The table lists the volume per atom, elastic constant C11 and elastic constant C12 of 9 crystals of space group F-43m, calculated with CHGNet 0.3.0 in the chgnet package.

| crystal | volume per atom (Å³) | C11 (GPa) | C12 (GPa) |
|---|---|---|---|
| CsRbSiF6 | 19.122 | 22.4 | 11.6 |
| CsRbGeF6 | 20.186 | 22.6 | 9.8 |
| MoTeS | 22.405 | 23.7 | 21.2 |
| CaCdCo4O8 | 11.042 | 99.9 | 80.6 |
| CdCo4CuO8 | 10.249 | 105.7 | 116.9 |
| Be5Au | 9.633 | 163.9 | 97.4 |
| Be5Pd | 9.041 | 177.1 | 82.8 |
| TiZn4SiO8 | 10.646 | 207.6 | 163.9 |
| Be5Pt | 8.923 | 209.0 | 128.9 |

- The elastic constant C12 ranges from 9.8 GPa for CsRbGeF6 to 163.9 GPa for TiZn4SiO8.
- In most pairs of crystals, the one with the higher elastic constant C12 also has the higher elastic constant C11.
- Compare CdCo4CuO8 and Be5Pd: the elastic constant C12 is 116.9 GPa against 82.8 GPa, so higher for CdCo4CuO8, but the elastic constant C11 of CdCo4CuO8, 105.7 GPa, is lower than the 177.1 GPa of Be5Pd.

Some of these crystals exist only on paper, and calculations like these do not show which of them can be made.